Calculated density of states near the Fermi level, degree of spin polarisation near the Fermi level and maximum atomic spin moment for crystals of three elements

The density of states near the Fermi level, degree of spin polarisation near the Fermi level and maximum atomic spin moment of 9 crystals of three elements were calculated with WC, using GPAW 26.7.0, and are given in the table. All structures had been relaxed with PBE before these calculations. Mean atomic mass is taken from the formula alone.

| crystal | DOS within 0.2 eV of the Fermi level (states/eV per atom) | degree of spin polarisation (%) | max. spin moment of an atom (μB) | mean atomic mass (u) |
|---|---|---|---|---|
| NaTiS2 (R-3m) | 0.6 | 25.1 | 0.354 | 34 |
| LaCeH6 (R-3m) | 1.1 | 98.5 | 0.877 | 36 |
| Co7SiGe (P3m1) | 1.2 | 60.1 | 1.557 | 57 |
| MnFe2Ni3 (P4/mmm) | 1.1 | 14.5 | 2.591 | 57 |
| FeCo2Ni (P4mm) | 0.9 | 57.1 | 2.576 | 58 |
| LaFe3Si2 (P6/mmm) | 1.1 | 61.0 | 1.265 | 60 |
| TiCr2Ga6 (C222) | 0.9 | 33.2 | 2.446 | 63 |
| MnNi2Mo (P4/mmm) | 0.9 | 19.3 | 3.045 | 67 |
| TiCr2Sn6 (C222) | 0.7 | 5.0 | 2.806 | 96 |

Degree of spin polarisation near the Fermi level spans from 5.0 % for TiCr2Sn6 to 98.5 % for LaCeH6. Crystals with a higher degree of spin polarisation near the Fermi level mostly have a smaller maximum atomic spin moment, with some exceptions. One exception: the degree of spin polarisation near the Fermi level of Co7SiGe is higher than that of NaTiS2, 60.1 % against 25.1 %, yet its maximum atomic spin moment, 1.557 μB, is larger than 0.354 μB. Crystals that contain titanium (3 of them) average 21.1 % in degree of spin polarisation near the Fermi level. The others average 51.8 %.